**Formation energy and volume per atom for a set of crystals that contain strontium**

Calculations with PBEsol in VASP give the formation energy and volume per atom for each of the 11 crystals that contain strontium in the table.

<table>
<tr><th>crystal</th><th>structure</th><th>formation energy (eV/atom)</th><th>volume per atom (Å³)</th></tr>
<tr><td>Sr4Au4Bi2AsP</td><td>Imm2</td><td>-0.78</td><td>26.4</td></tr>
<tr><td>SrCa3In2Pd4</td><td>P1</td><td>-0.69</td><td>23.0</td></tr>
<tr><td>SrScGeH</td><td>P-6m2</td><td>-0.61</td><td>20.3</td></tr>
<tr><td>SrMnCuAs2</td><td>I-4m2</td><td>-0.55</td><td>19.3</td></tr>
<tr><td>BaSr3F8</td><td>C2/m</td><td>-3.95</td><td>16.8</td></tr>
<tr><td>BaSr2TiMoO8</td><td>R3m</td><td>-2.86</td><td>15.4</td></tr>
<tr><td>BaSrZrNbO6</td><td>F-43m</td><td>-3.18</td><td>13.8</td></tr>
<tr><td>Sr3TiMoO7</td><td>I4mm</td><td>-2.92</td><td>13.0</td></tr>
<tr><td>BaSrTiNbO6</td><td>F-43m</td><td>-3.13</td><td>12.8</td></tr>
<tr><td>SrCaTiNbO6</td><td>Pmmm</td><td>-3.10</td><td>12.2</td></tr>
<tr><td>SrCaTi2O6</td><td>I4mm</td><td>-3.25</td><td>11.7</td></tr>
</table>

Of the crystals in the table, Sr4Au4Bi2AsP has the largest volume per atom (26.4 Å³) and SrCaTi2O6 has the smallest volume per atom (11.7 Å³). The formation energy mostly follows the volume per atom: crystals with a larger volume per atom generally show a higher formation energy. Not every pair follows the tendency. BaSr3F8 has the larger volume per atom (16.8 Å³, compared with 12.2 Å³ for SrCaTiNbO6), yet its formation energy is lower (-3.95 eV/atom, compared with -3.10 eV/atom). A mean volume per atom of 13.2 Å³ is found for the 6 crystals that contain oxygen, against 21.2 Å³ for the remaining ones.